**Fermi velocities of crystals that contain aluminium**

This section reports the Fermi velocities of 6 crystals that contain aluminium. The values were computed at the BLYP level using Quantum ESPRESSO 7.5. The structures were not relaxed at the level used here. They were relaxed beforehand with PBEsol. The mean atomic mass requires no calculation of the crystal. It is fixed by the composition.

```
crystal  structure  mean Fermi velocity (×10⁵ m/s)  mean atomic mass (u)
AlAg         P-3m1                            8.92                 67.43
SrAlSn       P-6m2                            6.38                 77.77
SrAlGe       P-6m2                            5.84                 62.41
SrAlSi       P-6m2                            5.64                 47.56
SrAlGa       P-6m2                            4.58                 61.44
Al2CoNi     P4/mmm                            4.28                 42.90
```

The Fermi velocity ranges from 4.28 ×10⁵ m/s for Al2CoNi to 8.92 ×10⁵ m/s for AlAg. The mean atomic mass and the Fermi velocity tend to increase together. The tendency does not hold for SrAlSn and AlAg. Of the two, SrAlSn has the higher mean atomic mass, at 77.77 u compared with 67.43 u. Its Fermi velocity, however, is lower: 6.38 ×10⁵ m/s compared with 8.92 ×10⁵ m/s. Down the group, the Fermi velocity rises at each step: SrAlSi 5.64 ×10⁵ m/s, SrAlGe 5.84 ×10⁵ m/s, SrAlSn 6.38 ×10⁵ m/s.